### Results for crystals that contain lithium: mean nearest-neighbour distance, transverse speed of sound and shear modulus

This table holds mean nearest-neighbour distance, transverse speed of sound and shear modulus of 14 crystals that contain lithium, all worked out by calculation in VASP 6.6.1 with PBE.

```
crystal	structure	mean nearest-neighbour distance (Å)	transverse speed of sound (km/s)	shear modulus (GPa)
Li8SiGeO8	Amm2	1.823	4.38	52.64
LiAl3	I4/mmm	2.851	3.99	35.51
Li2AlGaGe2	R3m	2.599	3.42	45.62
Li2S	P6_3/mmc	2.476	3.02	16.36
NaLiCu2O4	P-1	1.946	2.86	34.12
Na3Li2Cl5	C2/m	2.679	2.69	15.13
Li2Y2MgSn	P-6m2	2.945	2.60	25.69
NaLiSc2F8	P2/m	2.124	2.35	17.12
LiZn5	P-62m	2.701	2.31	33.91
Na2Li4CdCl8	I4/mmm	2.679	2.27	12.69
Na2LiGa3Se3S3	P31m	2.612	2.10	18.11
LiMg2Ag3	P-3m1	2.824	1.77	18.52
Li2TlPb	Heusler	3.058	1.20	11.60
Li3SbTe4	P-43m	2.792	0.99	3.37
```

A higher transverse speed of sound tends to go with a higher shear modulus, though not in every case. Not every pair follows the tendency. Li2S has a higher transverse speed of sound than LiZn5 (3.02 km/s and 2.31 km/s), but its shear modulus is lower (16.36 GPa and 33.91 GPa). The transverse speed of sound hardly differs between LiZn5 and Na2Li4CdCl8, 2.31 km/s and 2.27 km/s. Their shear modulus does: 33.91 GPa and 12.69 GPa.